Calculations with Stillinger-Weber in LAMMPS 22 Jul 2025 supply the shear modulus and density of the 11 crystals that contain sulfur shown below.

```
crystal     structure  shear modulus (GPa)  density (g/cm³)
ZnCd3S4         P-43m                   39             4.68
Cd2SeS          I-42d                   36             5.32
Zn4TeSe2S        Aem2                   33             5.11
Cd2HgSe2S       I-4m2                   29             6.34
Zn4Te3S            Cc                   28             5.38
ZnHgS2            R3m                   28             6.14
Zn4HgSe2S3        R3m                   28             5.42
Cd6Te2Se3S         Cm                   27             5.69
Cd2TeS          I-42d                   27             5.49
ZnHg4S5         I-4m2                   22             7.13
Hg5Te2Se2S       Imm2                   17             8.13
```

- In general, a higher shear modulus is accompanied by a lower density, though the relation is not strict.
- The tendency does not hold for Cd2HgSe2S and Cd2TeS. With a shear modulus of 29 GPa, Cd2HgSe2S lies above Cd2TeS at 27 GPa, yet the density of Cd2HgSe2S is higher, with 6.34 g/cm³ against 5.49 g/cm³.
- The density ranges from 4.68 g/cm³ for ZnCd3S4 to 8.13 g/cm³ for Hg5Te2Se2S.
- The 5 crystals that contain mercury have a mean density of 6.63 g/cm³, while the remaining crystals have a mean of 5.28 g/cm³.